The table lists the minimum direct gap and electronic permittivity of 15 crystals of three elements, calculated with r2SCAN in the unnamed plane-wave code.

```
crystal,structure,minimum direct gap (eV),electronic relative permittivity
ScInN2,P4/mmm,1.4,8.9
Ga2AsP,Pmn2_1,1.6,10.4
Ag3SbS3,R3c,1.7,7.9
BeCd3S4,I-42m,2.1,5.4
MgBe2P2,P-3m1,3.1,8.6
Na3NbO8,I-42m,3.2,2.8
Y3NbO7,Pnma,3.5,4.4
Cs3NbO8,I-42m,3.5,2.8
KNbO3,R3m,3.7,4.9
KBrO3,R3m,4.2,2.8
Zr3HfO8,P-42m,4.8,5.0
K2TiF6,P-3m1,5.5,2.2
Li2CO3,C2/m,5.5,2.5
HfZnF6,R-3,7.4,2.2
CaLiF3,cubic perovskite,7.5,2.3
```

The minimum direct gap ranges from 1.4 eV for ScInN2 to 7.5 eV for CaLiF3. In this table, the minimum direct gap tends to fall as the electronic permittivity rises. The tendency does not hold for Zr3HfO8 and Na3NbO8. With 5.0 against 2.8, Zr3HfO8 leads in electronic permittivity, while its minimum direct gap of 4.8 eV is larger than the 3.2 eV of Na3NbO8. Averaged over the 3 crystals that contain fluorine, the minimum direct gap is 6.8 eV, compared with 3.2 eV for the rest.